### Calculated density of states near the Fermi level and work function for films with (010) faces

We calculated the density of states near the Fermi level and work function of 8 films with (010) faces with LDA, using SIESTA 5.4.2. The results are collected in the table. The crystal structures had been relaxed with r2SCAN before these calculations.

| crystal | crystal structure | film | DOS within 0.2 eV of the Fermi level (states/eV per atom) | work function (eV) |
|---|---|---|---|---|
| Hf4CN(010) | Cmmm | 15.1 Å | 0.626 | 3.0 |
| AlCuAg2(010) | Cm | 8.9 Å | 0.310 | 4.1 |
| TiTaAl2C4(010) | C2/m | 4.6 Å | 0.501 | 4.6 |
| MoAs2(010) | C2/m | 6.6 Å | 0.692 | 4.7 |
| CoPtSiGe(010) | Pmc2_1 | 12.1 Å | 0.372 | 4.8 |
| PdPtSi2(010) | P2_1/m | 7.1 Å | 0.351 | 4.9 |
| CuAsS(010) | Pnma | 7.5 Å | 0.310 | 5.3 |
| IrRuO4(010) | Cmmm | 6.3 Å | 0.618 | 6.1 |

At the top of the range for work function was IrRuO4(010) with 6.1 eV. At the bottom was Hf4CN(010) with 3.0 eV. The density of states near the Fermi level did not follow the work function in any clear way here.